**Density, Debye temperature and formation energy of crystals that contain bismuth**

The table below lists 9 crystals that contain bismuth with their density, Debye temperature and formation energy, all calculated with r2SCAN in the unnamed code.

```
crystal              density (g/cm³)  elastic Debye temperature (K)  formation energy (eV/atom)
AlInBi2 (Amm2)                 8.187                         181.48                       0.109
Nb3Bi (Pm-3n)                 10.552                         324.91                      -0.049
AlGa3Bi3As (Pmm2)              6.590                         221.86                      -0.104
Nb6BiSb (Pm-3)                 9.807                         353.96                      -0.205
Al2BiAs (P3m1)                 5.148                         272.26                      -0.232
In2CuBiSe2 (I-4m2)             6.332                         183.13                      -0.322
Ca6SiBiN2 (Fm-3m)              3.719                         413.40                      -0.976
La4Pt4Bi3Sb (P-43m)           10.474                         197.95                      -1.200
Y4BiSb3 (Pm-3m)                6.369                         263.54                      -1.349
```

In this table, the density and the Debye temperature show no clear relation to each other. Although Nb3Bi and La4Pt4Bi3Sb share nearly the same density, 10.552 g/cm³ and 10.474 g/cm³, they differ clearly in Debye temperature, which is 324.91 K for Nb3Bi and 197.95 K for La4Pt4Bi3Sb. We should keep in mind that these results do not show whether each crystal can be made. Some are known only from calculations.